### Table of minimum direct gaps for crystals of space group P3m1

The table lists the minimum direct gaps of 13 crystals of space group P3m1, as calculated with r2SCAN in VASP. The calculations were performed on structures relaxed in advance with rev-vdW-DF2. Unlike the other columns, the mean atomic mass follows from the formula alone.

| crystal | mean atomic mass (u) | minimum direct gap (eV) |
|---|---|---|
| Ti2Sn2Se7S | 77 | 0.3 |
| HfZnGe2O5 | 52 | 0.4 |
| SnSO | 56 | 0.6 |
| TiSO | 32 | 0.8 |
| Mo2Te3Se | 109 | 0.9 |
| WMoTe2SeS | 108 | 0.9 |
| PtSn4Se8S2 | 91 | 1.0 |
| Pt2SeS3 | 94 | 1.0 |
| PtSO | 81 | 1.4 |
| W2SeS3 | 90 | 1.5 |
| HgPb2I6 | 153 | 1.8 |
| AgBiS2 | 95 | 1.9 |
| ZnPb2I6 | 138 | 2.2 |

Where the mean atomic mass is higher, the minimum direct gap is usually larger too. One exception is given by Mo2Te3Se and W2SeS3, with values of mean atomic mass of 109 u and 90 u and values of minimum direct gap of 0.9 eV and 1.5 eV. Here the crystal with the higher mean atomic mass, Mo2Te3Se, has the smaller minimum direct gap. For Pt2SeS3 and AgBiS2, the values of mean atomic mass lie close together (94 u, 95 u), whereas those of minimum direct gap do not (1.0 eV, 1.9 eV). Among the listed crystals, 3 contain tin. Their mean minimum direct gap is 0.6 eV, compared with 1.3 eV for the rest.